Sheets that contain sulfur: energy above the bulk, minimum direct gap, mean nearest-neighbour distance and layer spacing

Calculations with vdW-DF-cx, performed in SIESTA 5.4.2, provide the energy above the bulk, minimum direct gap, mean nearest-neighbour distance and layer spacing of the 9 sheets that contain sulfur gathered in the following table.

| crystal | form | energy above the bulk (J/m²) | minimum direct gap (eV) | mean nearest-neighbour distance (Å) | layer spacing (Å) |
|---|---|---|---|---|---|
| Ge2SeS | 2 layers | 0.55 | 1.080 | 2.510 | 5.241 |
| WSeS | 3 layers | 0.46 | 0.697 | 2.467 | 6.335 |
| WMoS4 | 2 layers | 0.46 | 1.664 | 2.411 | 6.110 |
| PtSnSe3S | 2 layers | 0.41 | 1.083 | 2.522 | 5.574 |
| PtSnS4 | 2 layers | 0.39 | 1.344 | 2.444 | 5.329 |
| HfS2 | 4 layers | 0.37 | 1.820 | 2.542 | 5.787 |
| Sc2Ge2S5 | 2 layers | 0.36 | 1.009 | 2.600 | 15.163 |
| YBi2SbS6 | 2 layers | 0.34 | 1.024 | 2.704 | 9.122 |
| In4TeSeS2 | 2 layers | 0.29 | 1.158 | 2.614 | 8.488 |

Among these crystals, YBi2SbS6 has the largest mean nearest-neighbour distance, at 2.704 Å, while WMoS4 has the smallest, at 2.411 Å. In most cases, a crystal with a higher energy above the bulk than another has a smaller mean nearest-neighbour distance. Not every pair follows this pattern. Although Ge2SeS has a higher energy above the bulk than PtSnS4, 0.55 J/m² versus 0.39 J/m², its mean nearest-neighbour distance of 2.510 Å is larger than that of PtSnS4, which is 2.444 Å.